Band gap, shear modulus and maximum zone-centre phonon frequency without LO shift of crystals that contain yttrium

We ran LDA calculations in CP2K on 12 crystals that contain yttrium, and what you see in the table are the resulting band gap, shear modulus and maximum zone-centre phonon frequency without LO shift.

| crystal | band gap (eV) | shear modulus (GPa) | max. phonon at Γ, no LO shift (cm⁻¹) |
|---|---|---|---|
| YCu2Pb (Heusler) | 0.0 | 34.3 | 174.7 |
| YAlN2 (P-6m2) | 0.6 | 57.5 | 668.6 |
| Y2Se3 (R-3m) | 1.4 | 17.7 | 228.9 |
| YBiI6 (R3) | 2.6 | 7.6 | 178.4 |
| YSn3 (Cu3Au type) | 0.0 | 22.2 | 154.7 |
| YScN2 (P4/mmm) | 0.0 | 148.9 | 541.5 |
| YScAs2 (P4/mmm) | 0.0 | 58.6 | 244.5 |
| YSe (rock salt) | 0.0 | 39.5 | 222.2 |
| YTiO3 (cubic perovskite) | 0.0 | 72.5 | 748.6 |
| YInAg2S4 (I-4) | 1.2 | 8.8 | 325.8 |
| YZn (CsCl type) | 0.0 | 35.3 | 147.6 |
| YScP2 (P4/mmm) | 0.0 | 67.4 | 348.5 |

Now compare shear modulus with band gap: crystals with a higher shear modulus mostly have a smaller band gap. Not every crystal fits, though. YAlN2 has a shear modulus of 57.5 GPa against 22.2 GPa for YSn3, but its band gap, at 0.6 eV, is larger than the 0.0 eV of YSn3. Take the 3 crystals that contain scandium. Their mean shear modulus is 91.6 GPa. For the remaining crystals it's 32.8 GPa. Now follow one series down a group of the periodic table: YScN2 148.9 GPa, YScP2 67.4 GPa, YScAs2 58.6 GPa. The shear modulus goes down at each step. The shear modulus spans from 7.6 GPa for YBiI6 up to 148.9 GPa for YScN2.